### Lattice parameter b, maximum zone-centre phonon frequency without LO shift and formation energy of crystals of space group Pm that contain germanium

Calculations with PBEsol, run in the unnamed plane-wave code, gave the lattice parameter b, maximum zone-centre phonon frequency without LO shift and formation energy of 12 crystals of space group Pm that contain germanium, which are listed in the table.

```
crystal      b (Å)  max. phonon at Γ, no LO shift (cm⁻¹)  formation energy (eV/atom)
ZrSi4GeN8    3.010                               1057.25                      -0.988
Si4GeSnN8    3.014                               1055.82                      -0.737
HfSi3Ge2N8   3.045                               1053.80                      -0.807
Si3Ge2SnN8   3.045                                989.15                      -0.537
Si3Ge2PbN8   3.055                                963.34                      -0.365
ZrSi2GeO8    2.870                                876.16                      -2.567
Hf2GeN4      3.353                                872.76                      -1.014
GeSn2N4      3.306                                830.62                       0.141
Ti4GeSn2C    3.088                                605.59                      -0.106
CoNi3Si2Ge2  3.259                                409.44                      -0.482
TiVSiGe      3.665                                381.77                      -0.415
NiPdSiGe     3.418                                377.95                      -0.510
```

- In this set, the maximum zone-centre phonon frequency without LO shift was highest for ZrSi4GeN8, with 1057.25 cm⁻¹, and lowest for NiPdSiGe, with 377.95 cm⁻¹.
- A higher maximum zone-centre phonon frequency without LO shift tended to go with a smaller lattice parameter b in this set.
- HfSi3Ge2N8 did not follow this tendency. Its maximum zone-centre phonon frequency without LO shift was higher than that of ZrSi2GeO8 (1053.80 cm⁻¹ against 876.16 cm⁻¹), yet its lattice parameter b was larger, at 3.045 Å against 2.870 Å.
- Averaged over the 7 crystals that contain nitrogen, the maximum zone-centre phonon frequency without LO shift was 974.68 cm⁻¹. For the other crystals, the mean was 530.18 cm⁻¹.